## Crystals of space group Pbcn: calculated minimum optical phonon frequency, lattice parameter c and volume per atom

The following table reports calculated minimum optical phonon frequency, lattice parameter c and volume per atom for 11 crystals of space group Pbcn, obtained with r2SCAN in the unnamed plane-wave code.

| crystal | min. optical phonon at Γ (cm⁻¹) | c (Å) | volume per atom (Å³) |
|---|---|---|---|
| GeO2 | 199 | 4.771 | 9.13 |
| MgH2 | 190 | 4.904 | 9.88 |
| TiO2 | 148 | 4.894 | 10.22 |
| SnO2 | 144 | 5.238 | 11.86 |
| HfO2 | 105 | 5.223 | 12.25 |
| W2C | 98 | 5.208 | 12.44 |
| In2O3 | 96 | 5.611 | 12.34 |
| NbAlO4 | 91 | 4.760 | 10.03 |
| TaAlO4 | 90 | 4.759 | 10.01 |
| SnS2 | 51 | 6.373 | 22.45 |
| ZnTe2O5 | 38 | 5.995 | 14.65 |

A higher minimum optical phonon frequency is, for most of the crystals, accompanied by a smaller volume per atom. This trend is not without exceptions. HfO2 has a higher minimum optical phonon frequency than TaAlO4 (105 cm⁻¹ against 90 cm⁻¹), yet its volume per atom is larger (12.25 Å³ against 10.01 Å³). The highest minimum optical phonon frequency in the table belongs to GeO2 (199 cm⁻¹) and the lowest minimum optical phonon frequency to ZnTe2O5 (38 cm⁻¹).